### Calculated distance to the site's neighbours and change in volume per atom of carbon-doped crystals

The distance to the site's neighbours and change in volume per atom of 10 carbon-doped crystals appear in the table that follows. They come from calculations with PBEsol, carried out in GPAW.

\begin{tabular}{lrrrr}
\hline
crystal & crystal structure & defect & mean distance to neighbours (Å) & change in volume (\%) \\
\hline
Si3Ge & Cmcm & C-doped, +2.4\% biaxial strain in the (010) plane, cell of 32 atoms & 2.03 & -2.882 \\
Si5Ge2 & Imm2 & C-doped, cell of 28 atoms & 1.99 & -4.967 \\
GaAs & zinc blende & C-doped, cell of 32 atoms & 2.04 & -3.756 \\
Al2B3As5 & R3m & C-doped, cell of 30 atoms & 1.80 & -4.949 \\
GaB2As3 & P3m1 & C-doped, cell of 24 atoms & 2.13 & -0.575 \\
Si5Ge3 & R3m & C-doped, cell of 48 atoms & 2.07 & -2.479 \\
SiP2 & Pa-3 & C-doped, cell of 24 atoms & 2.00 & -3.227 \\
SiGe & wurtzite & C-doped, cell of 48 atoms & 2.00 & -2.883 \\
Si & C2/m & C-doped, cell of 32 atoms & 1.98 & -3.965 \\
Mn2B & I4/mcm & C-doped, cell of 24 atoms & 2.12 & -0.430 \\
\hline
\end{tabular}

At one end of the range of distances to the site's neighbours stands C-doped GaB2As3, with 2.13 Å. At the other end is C-doped Al2B3As5, with 1.80 Å. Crystals with a larger distance to the site's neighbours tend, on the whole, to have a larger change in volume per atom as well. Compare C-doped GaAs with C-doped SiGe: C-doped GaAs has the larger distance to the site's neighbours, 2.04 Å as against 2.00 Å, and yet its change in volume per atom (-3.756 %) is smaller than that of C-doped SiGe (-2.883 %).